## Calculated electron affinity, band gap and surface energy of films that contain tellurium

Using PBE in CP2K, electron affinity, band gap and surface energy were calculated for 16 films that contain tellurium, and the table gives the results.

```
crystal            crystal structure    film  electron affinity (eV)  band gap (eV)  surface energy (J/m²)
SrTe2(001)                      Pa-3  15.9 Å                     2.8          1.505                   0.28
AlAgTeSe(010)                     Cc   4.4 Å                     3.2          2.644                   0.21
LiGaTe2(110)                   I-42d   9.1 Å                     3.3          1.858                   0.31
ZnTe(110)                zinc blende   6.6 Å                     3.5          1.715                   0.26
Cs2TeCl6(111)                  Fm-3m  18.7 Å                     3.6          2.697                   0.06
Pb6Te2SeS3(100)                 C2/m  13.2 Å                     3.6          0.859                   0.29
CdSnTe2(11-20)                  R-3m   8.9 Å                     3.9          0.307                   0.16
TeO2(001)                 P2_12_12_1  13.2 Å                     3.9          2.939                   0.48
SnPb4Te4Se(11-20)                R3m   6.9 Å                     4.0          0.515                   0.36
GeTe(11-20)                      R3m  10.5 Å                     4.1          0.677                   0.30
Cd2HgTe2Se(100)                I-4m2   6.9 Å                     4.2          1.021                   0.21
InSbTe3(010)                      Cc  12.2 Å                     4.2          0.829                   0.14
ZrGeTe4(110)                  Cmc2_1   7.7 Å                     4.3          0.391                   0.51
Sb4Te3Se3(110)                  C2/m  14.0 Å                     4.4          0.604                   0.20
PdTe2(001)                      Pa-3   6.8 Å                     4.7          0.182                   0.22
AlGaTeO6(100)                P-42_1m   9.1 Å                     7.0          0.977                   1.08
```

Looking at the surface energy alone, the range runs from 0.06 J/m² for Cs2TeCl6(111) to 1.08 J/m² for AlGaTeO6(100). Comparing the electron affinity with the surface energy row by row gives no clear pattern.